**Results for films that contain oxygen: density of states near the Fermi level and work function**

We start with 8 films that contain oxygen. Their density of states near the Fermi level and work function were calculated with PW91 in GPAW 26.7.0, and the table shows the results. Before these calculations, the structures had been relaxed with another method, PBE.

```
crystal         crystal structure                     film  DOS within 0.2 eV of the Fermi level (states/eV per atom)  work function (eV)
Ti2O(10-10)                     –  10 Å, Ti at the surface                                                      1.239               3.570
Ti3AgO2(10-10)                  –  10 Å, Ag at the surface                                                      0.745               3.665
MnO(110)                rock salt                    9.4 Å                                                      0.581               3.519
Ti3GeO2(10-10)                  –  10 Å, Ge at the surface                                                      0.519               4.448
TiIrO4(010)                  Cmmm                    9.8 Å                                                      0.508               6.057
MgCu2O3(100)                 Pmmn                    4.1 Å                                                      0.442               4.955
Ti3CoO2(10-10)                  –  10 Å, Co at the surface                                                      0.397               3.735
WO2(100)                   rutile                   12.5 Å                                                      0.299               6.002
```

Crystals with a larger work function tend to have a lower density of states near the Fermi level, although the trend is not strict. One exception is worth pointing out: TiIrO4(010) has a larger work function than Ti3CoO2(10-10) (6.057 eV against 3.735 eV), but its density of states near the Fermi level is higher, 0.508 states/eV per atom compared with 0.397 states/eV per atom.